The elastic constant C44 and longitudinal speed of sound of 11 crystals of two elements are listed in the table below. All values were calculated with MACE-MPA-0 in MACE.

```json
[
  {"crystal": "BN", "structure": "zinc blende", "C44 (GPa)": 354, "longitudinal speed of sound (km/s)": 14.881},
  {"crystal": "TaB2", "structure": "I4_1/amd", "C44 (GPa)": 282, "longitudinal speed of sound (km/s)": 7.363},
  {"crystal": "WSi2", "structure": "I4/mmm", "C44 (GPa)": 186, "longitudinal speed of sound (km/s)": 7.685},
  {"crystal": "Ni4Re", "structure": "I4/m", "C44 (GPa)": 157, "longitudinal speed of sound (km/s)": 5.928},
  {"crystal": "TiRh3", "structure": "Cu3Au type", "C44 (GPa)": 143, "longitudinal speed of sound (km/s)": 6.036},
  {"crystal": "Co3Pd2", "structure": "I4/mmm", "C44 (GPa)": 115, "longitudinal speed of sound (km/s)": 5.345},
  {"crystal": "ReW3", "structure": "P4_2/mmc", "C44 (GPa)": 75, "longitudinal speed of sound (km/s)": 4.881},
  {"crystal": "Sc4O", "structure": "Pm-3m", "C44 (GPa)": 71, "longitudinal speed of sound (km/s)": 6.273},
  {"crystal": "LiHg", "structure": "CsCl type", "C44 (GPa)": 27, "longitudinal speed of sound (km/s)": 2.386},
  {"crystal": "GeSe2", "structure": "I-42d", "C44 (GPa)": 17, "longitudinal speed of sound (km/s)": 2.729},
  {"crystal": "SnS", "structure": "rock salt", "C44 (GPa)": 12, "longitudinal speed of sound (km/s)": 4.155}
]
```

Crystals with a higher elastic constant C44 tend to have a higher longitudinal speed of sound as well. Counter to the trend, Ni4Re shows a longitudinal speed of sound of 5.928 km/s, which is lower than the 6.273 km/s found for Sc4O, even though Ni4Re has the higher elastic constant C44 (157 GPa against 71 GPa). The highest longitudinal speed of sound in the table is found for BN (14.881 km/s), and the lowest longitudinal speed of sound for LiHg (2.386 km/s).